Crystals that contain iron compared by elastic constant C13, bulk modulus and mean nearest-neighbour distance

This table gives calculated elastic constant C13, bulk modulus and mean nearest-neighbour distance of 18 crystals that contain iron. The calculations were done with PET-OMat-S in UPET 0.3.1.

```
crystal	structure	C13 (GPa)	bulk modulus (GPa)	mean nearest-neighbour distance (Å)
Mn3GaFe3Bi	P-6m2	19.48	64	2.5459
GaFe3Bi	R-3m	46.72	87	2.5815
Fe4Rh	R-3m	50.70	122	2.4701
MnFeCo9Pt	P3m1	67.09	148	2.5126
Fe4Si3Sn	R3	87.64	151	2.3401
FeCo2Pd4	R-3m	95.03	162	2.6311
YFeNiSi2	I-4m2	99.37	141	2.4333
Zr2FeNi3	R-3m	99.96	127	2.5982
NbZn2Fe	P4/mmm	104.22	126	2.6582
MnFeNi3Ir3	P-4m2	108.63	164	2.5877
FeNiPt	P3m1	112.03	194	2.5429
DyFePt4	P-6m2	117.92	163	2.7217
Fe3GeC2	P6_3/mmc	126.30	176	2.0256
FeIr3Sn4	R3	127.92	154	2.7119
AlFeNi3Pd3	P-4m2	128.41	152	2.6018
AlFeCo3Pd3	P-4m2	128.49	143	2.5987
MnFeCo2Ni4	P-4m2	149.43	175	2.4838
MnFe3Ni3Pd	P4mm	160.38	178	2.5265
```

A higher elastic constant C13 tends to come with a higher bulk modulus. Compare AlFeCo3Pd3 and MnFeNi3Ir3. With 128.49 GPa, the elastic constant C13 of AlFeCo3Pd3 is higher than the 108.63 GPa of MnFeNi3Ir3, yet its bulk modulus, 143 GPa, is lower than 164 GPa. No crystal in the table exceeds the bulk modulus of FeNiPt, 194 GPa, and none falls below that of Mn3GaFe3Bi, 64 GPa.